The table below lists the effective electron mass and band gap of 6 crystals of space group P4/mmm, calculated with r2SCAN in VASP. All structures used here had first been relaxed with PBEsol. The column for mean atomic mass needs no calculation, since it follows from the chemical formula.

```json
[
  {"crystal": "Rb4HCl3", "electron mass (mₑ)": 0.5, "mean atomic mass (u)": 56.15, "band gap (eV)": 3.8},
  {"crystal": "BaHf2SnO6", "electron mass (mₑ)": 0.8, "mean atomic mass (u)": 70.90, "band gap (eV)": 3.6},
  {"crystal": "KSn2BiO6", "electron mass (mₑ)": 0.4, "mean atomic mass (u)": 58.15, "band gap (eV)": 2.5},
  {"crystal": "Cs2TaNbO6", "electron mass (mₑ)": 0.4, "mean atomic mass (u)": 63.57, "band gap (eV)": 1.7},
  {"crystal": "Sr2TiPbO6", "electron mass (mₑ)": 0.3, "mean atomic mass (u)": 52.63, "band gap (eV)": 1.6},
  {"crystal": "YAl2InN4", "electron mass (mₑ)": 0.2, "mean atomic mass (u)": 39.21, "band gap (eV)": 1.5}
]
```

The band gap ranges from 1.5 eV for YAl2InN4 to 3.8 eV for Rb4HCl3. Taken as a whole, the table shows a tendency for the effective electron mass to be larger in crystals whose band gap is larger. Rb4HCl3 goes against this trend. Its band gap is larger than that of BaHf2SnO6, 3.8 eV against 3.6 eV. Yet its effective electron mass is smaller, 0.5 mₑ against 0.8 mₑ.